The table below lists the distance to the site's neighbours, change in volume per atom and substitution energy of 10 point defects in crystals that contain aluminium. All values were calculated with PET-OMat-S in UPET.

```
crystal        crystal structure                      defect  mean distance to neighbours (Å)  change in volume (%)  substitution energy (eV)
TiAl6W                      C2/m  Sn-doped, cell of 24 atoms                           2.8796                   2.1                     1.369
Al7Co                       P2/m  Cu-doped, cell of 32 atoms                           2.7958                  -1.0                    -0.205
GaAlAs2                     P3m1  Pb-doped, cell of 36 atoms                           2.7638                   2.1                     1.475
AlSb                 zinc blende  Zn-doped, cell of 32 atoms                           2.6595                  -0.1                     0.366
Al4In4Sb3AsP4                R3m  Cd-doped, cell of 32 atoms                           2.6404                  -0.1                     0.514
AlNi                   CsCl type  Ti-doped, cell of 32 atoms                           2.6130                   2.5                     1.618
Al2SbAs                    P-4m2  Se-doped, cell of 32 atoms                           2.5938                  -1.4                    -0.876
AlGaInP3                    P3m1  Sn-doped, cell of 24 atoms                           2.5255                  -0.1                     0.571
AlIn3P4                      R3m  Fe-doped, cell of 32 atoms                           2.4023                  -0.4                     2.080
AlGa2InO6                     R3  Ti-doped, cell of 40 atoms                           2.0326                  -1.2                    -3.245
```

The substitution energy and the change in volume per atom vary largely in the same direction: a higher substitution energy usually coincides with a larger change in volume per atom. One deviation concerns Fe-doped AlIn3P4 and Sn-doped TiAl6W. The substitution energy is higher for Fe-doped AlIn3P4, at 2.080 eV against 1.369 eV, but the change in volume per atom of Fe-doped AlIn3P4, -0.4 %, is smaller than that of Sn-doped TiAl6W, 2.1 %. The highest substitution energy in the table belongs to Fe-doped AlIn3P4, with 2.080 eV. The lowest substitution energy is that of Ti-doped AlGa2InO6, with -3.245 eV.